Effective hole mass and band gap computed for crystals that contain caesium

Using VASP 6.6.1 at the MS2 level, we obtain the effective hole mass and band gap for 13 crystals that contain caesium. The table below summarizes them.

```
crystal                     hole mass (mₑ)  band gap (eV)
Cs2HI (P4/mbm)                       3.650           3.39
Cs2O (R-3m)                          2.613           1.08
CsI (CsCl type)                      1.043           4.55
CsBiS2 (R-3m)                        0.868           1.47
CsYS2 (R-3m)                         0.633           2.53
CsCdCl3 (cubic perovskite)           0.618           2.24
CsLuS2 (R-3m)                        0.539           2.31
Cs2AgBiCl6 (Fm-3m)                   0.432           1.95
CsPbCl3 (cubic perovskite)           0.205           2.22
CsGeCl3 (cubic perovskite)           0.098           1.00
CsSnCl3 (cubic perovskite)           0.088           0.84
CsSnBrCl2 (P4/mmm)                   0.073           0.56
CsSnIBrCl (Pmmm)                     0.046           0.32
```

Among these crystals, Cs2HI has the largest effective hole mass, 3.650 mₑ, and CsSnIBrCl the smallest, 0.046 mₑ. A larger band gap tends to go with a larger effective hole mass in this table. CsLuS2 and Cs2O depart from the trend. With a band gap of 2.31 eV, CsLuS2 exceeds Cs2O (1.08 eV), yet the effective hole mass of CsLuS2, 0.539 mₑ, is smaller than that of Cs2O, 2.613 mₑ. We find no steady trend in the effective hole mass when a single element moves down its group: CsGeCl3 0.098 mₑ, CsSnCl3 0.088 mₑ, CsPbCl3 0.205 mₑ. The mean effective hole mass is 0.223 mₑ among the 7 crystals that contain chlorine and 1.558 mₑ among the others.